### Computed minimum direct gaps of crystals of space group C2/m

In this experiment 12 crystals of space group C2/m were calculated with WC in Quantum ESPRESSO, and their minimum direct gaps are set out below. The structures used here come from an earlier relaxation carried out with PBEsol. Only the mean atomic mass is not a computed value. It is given by the formula of each crystal.

| crystal | mean atomic mass (u) | minimum direct gap (eV) |
|---|---|---|
| Mg2P2O7 | 20 | 5.7 |
| Y2Si2O7 | 31 | 4.9 |
| Al2O3 | 20 | 4.8 |
| HfTiO4 | 48 | 3.5 |
| ZrTiO4 | 34 | 3.4 |
| Ba2LaNbO6 | 60 | 3.3 |
| Li2YBiS4 | 55 | 2.4 |
| Li2LaBiS4 | 61 | 2.2 |
| Li2InBiS4 | 58 | 2.0 |
| Li2ScBiS4 | 50 | 1.8 |
| Sr2SiCN4 | 34 | 1.6 |
| Bi4BrNO4 | 99 | 0.5 |

The largest minimum direct gap belongs to Mg2P2O7 (5.7 eV) and the smallest to Bi4BrNO4 (0.5 eV). On the whole, the minimum direct gap is smaller where the mean atomic mass is higher. Ba2LaNbO6 and Sr2SiCN4 do not fit the pattern. With 60 u, Ba2LaNbO6 has a higher mean atomic mass than Sr2SiCN4 with 34 u, yet the minimum direct gap of Ba2LaNbO6 (3.3 eV) is larger than that of Sr2SiCN4 (1.6 eV). Moving down the group, the minimum direct gap rises at some steps and falls at others (Li2ScBiS4 1.8 eV, Li2YBiS4 2.4 eV, Li2LaBiS4 2.2 eV). It should be borne in mind that these calculations say nothing about whether every crystal listed can be synthesised. Some are known only on paper.